The table below lists the change in volume per atom and distance to the site's neighbours of 9 point defects in crystals that contain tellurium, calculated with PBE+D3(BJ) in VASP.

| crystal | crystal structure | defect | change in volume (%) | mean distance to neighbours (Å) |
|---|---|---|---|---|
| BiSbTe3 | P2/m | 12.5% Pb | 0.00 | 3.19 |
| Ga3InTe4 | P3m1 | Bi-doped, cell of 32 atoms | -0.36 | 2.89 |
| Ga2In2TeSe3 | P3m1 | Cl-doped, cell of 32 atoms | 0.31 | 2.72 |
| WMoTe2S2 | P3m1 | 8.33% Br | 1.22 | 2.65 |
| In2TeSe | R3m | 12.5% Zn, −4.5% biaxial strain in the (0001) plane | -2.18 | 2.63 |
| NbWTe2Se2 | P3m1 | Cl-doped, cell of 24 atoms | -0.36 | 2.58 |
| MoTeSe | P6_3mc | As-doped, cell of 24 atoms | -1.21 | 2.53 |
| As2TeC2 | P-3m1 | S-doped, cell of 35 atoms | -1.21 | 2.40 |
| GaInTeSe | R3m | N-doped, +1% biaxial strain in the (0001) plane, cell of 28 atoms | -2.46 | 1.96 |

The change in volume per atom is largest for WMoTe2S2 with 8.33% Br and smallest for N-doped GaInTeSe, with values of 1.22 % and -2.46 %. As a rule, though with some exceptions, the crystals with the larger distances to the site's neighbours also have the larger changes in volume per atom. For BiSbTe3 with 12.5% Pb (distance to the site's neighbours 3.19 Å, change in volume per atom 0.00 %) and WMoTe2S2 with 8.33% Br (distance to the site's neighbours 2.65 Å, change in volume per atom 1.22 %), the tendency fails: the larger distance to the site's neighbours belongs to BiSbTe3 with 12.5% Pb, yet its change in volume per atom is smaller. Averaged over the 5 crystals that contain selenium, the change in volume per atom is -1.18 %, compared with -0.09 % for the rest. A similar distance to the site's neighbours does not mean a similar change in volume per atom here: WMoTe2S2 with 8.33% Br and In2TeSe with 12.5% Zn have distances to the site's neighbours of 2.65 Å and 2.63 Å, but changes in volume per atom of 1.22 % and -2.18 %.